Calculations with SevenNet-0 in SevenNet 0.13.0 yielded the change in volume per atom and distance to the site's neighbours of 12 molybdenum-doped crystals, which are listed below.

| crystal | crystal structure | defect | change in volume (%) | mean distance to neighbours (Å) |
|---|---|---|---|---|
| TaNbCo4 | F-43m | Mo-doped, cell of 24 atoms | -0.5 | 2.820 |
| TiCo2 | cubic Laves | Mo-doped, cell of 24 atoms | -0.1 | 2.795 |
| W2B | I4/mcm | Mo-doped, cell of 24 atoms | -0.1 | 2.783 |
| WSi2 | I4/mmm | Mo-doped, cell of 27 atoms | -0.1 | 2.635 |
| NbCr2 | cubic Laves | Mo-doped, cell of 24 atoms | 1.3 | 2.550 |
| NiSi2 | fluorite | Mo-doped, cell of 48 atoms | 1.7 | 2.512 |
| ZnS | wurtzite | Mo-doped, cell of 36 atoms | 0.9 | 2.389 |
| GaP | zinc blende | Mo-doped, cell of 32 atoms | -0.3 | 2.313 |
| Nb3CN2 | P-6m2 | Mo-doped, cell of 24 atoms | -0.7 | 2.252 |
| NbWC | P3m1 | Mo-doped, cell of 27 atoms | 0.0 | 2.162 |
| Ti2N | I4_1/amd | Mo-doped, cell of 30 atoms | -0.3 | 2.144 |
| TiN | rock salt | Mo-doped, cell of 32 atoms | 0.3 | 2.139 |

A comparison of the distance to the site's neighbours with the change in volume per atom reveals no clear trend for the crystals listed.